The table covers 7 crystals that contain germanium. For each one it lists the density, minimum optical phonon frequency and maximum zone-centre phonon frequency without LO shift, as calculated in CP2K 2026.2 with LDA.

| crystal | structure | density (g/cm³) | min. optical phonon at Γ (cm⁻¹) | max. phonon at Γ, no LO shift (cm⁻¹) |
|---|---|---|---|---|
| GeSnTe4 | P-3m1 | 6.864 | 49.37 | 155.78 |
| AlGe2SbTe5 | P3m1 | 6.328 | 12.49 | 274.24 |
| GePbAs2 | R3m | 6.211 | 37.85 | 298.57 |
| SiGe5 | I-4m2 | 5.059 | 77.44 | 402.27 |
| SiGe4 | I-4m2 | 4.962 | 67.31 | 405.71 |
| Si5Ge | P2/m | 2.963 | 81.00 | 513.47 |
| Si2GeC | Pmm2 | 3.910 | 163.82 | 627.87 |

As a rule, the crystals with a higher maximum zone-centre phonon frequency without LO shift have a lower density, though the rule is not strict. Si2GeC and Si5Ge run against this: Si2GeC has the higher maximum zone-centre phonon frequency without LO shift (627.87 cm⁻¹ against 513.47 cm⁻¹), yet its density is higher (3.910 g/cm³ against 2.963 g/cm³). The density runs from 2.963 g/cm³ for Si5Ge up to 6.864 g/cm³ for GeSnTe4.